## Table of mean nearest-neighbour distance and density for crystals of the CsCl type

This table holds calculated mean nearest-neighbour distance and density for 9 crystals of the CsCl type. The method was SevenNet-0, run in SevenNet. The mean atomic mass was worked out from the formula. The calculations did not produce it.

\begin{tabular}{lrrr}
\hline
crystal & mean nearest-neighbour distance (Å) & density (g/cm³) & mean atomic mass (u) \\
\hline
NiCu & 2.4513 & 8.951 & 61.12 \\
VMn & 2.4916 & 7.383 & 52.94 \\
ZnCu & 2.5639 & 8.248 & 64.46 \\
CoPd & 2.5971 & 10.181 & 82.68 \\
TiRu & 2.6722 & 8.418 & 74.47 \\
HfRu & 2.8124 & 13.555 & 139.78 \\
ZrRu & 2.8428 & 9.028 & 96.15 \\
HfPt & 2.8820 & 16.832 & 186.79 \\
LaSm & 3.5901 & 6.743 & 144.63 \\
\hline
\end{tabular}

In most pairs of crystals, the one with the larger mean nearest-neighbour distance also has the higher mean atomic mass. VMn is an exception. Its mean nearest-neighbour distance is larger than that of NiCu, 2.4916 Å against 2.4513 Å. Yet its mean atomic mass is lower, 52.94 u against 61.12 u.